### Effective hole mass and band gap across a set of crystals of four elements

In VASP 6.6.1, with mBJ, the effective hole mass and band gap were calculated for 14 crystals of four elements, and the table reports the results. Relaxation of the crystal structures had been done beforehand with r2SCAN.

```
crystal             hole mass (mₑ)  band gap (eV)
LuYAl2O6 (P-3m1)              1.76          5.556
SiGe2SnO8 (C2)                4.34          5.197
LaYAl2O6 (P-3m1)              2.39          4.940
HfSi2GeO8 (P-1)               1.84          4.647
YGe3H3O6 (R3m)                3.11          3.016
Cs2AgBiCl6 (Fm-3m)            0.50          2.678
Ag4SeSO8 (F222)               2.87          2.668
BaCaSn2O6 (Amm2)              1.68          2.608
NbPb2BiO6 (I4/m)              0.45          2.369
AlGaIn4N6 (Cm)                0.50          1.678
Ti2SnPbO6 (P4/mmm)            0.45          1.482
YSc3Al2N6 (Pmm2)              0.45          1.433
Sr2NbAlO6 (P4/mmm)            1.46          1.267
Sc6Al3InN10 (Amm2)            0.54          1.206
```

- Taken over the whole table, a larger band gap is mostly found together with a larger effective hole mass.
- Compare YGe3H3O6 and LuYAl2O6. Although the effective hole mass of YGe3H3O6 is larger (3.11 mₑ against 1.76 mₑ), its band gap (3.016 eV) is smaller than the 5.556 eV of LuYAl2O6.
- Averaged over the 3 crystals that contain nitrogen, the band gap comes to 1.439 eV. For the others the mean is 3.312 eV.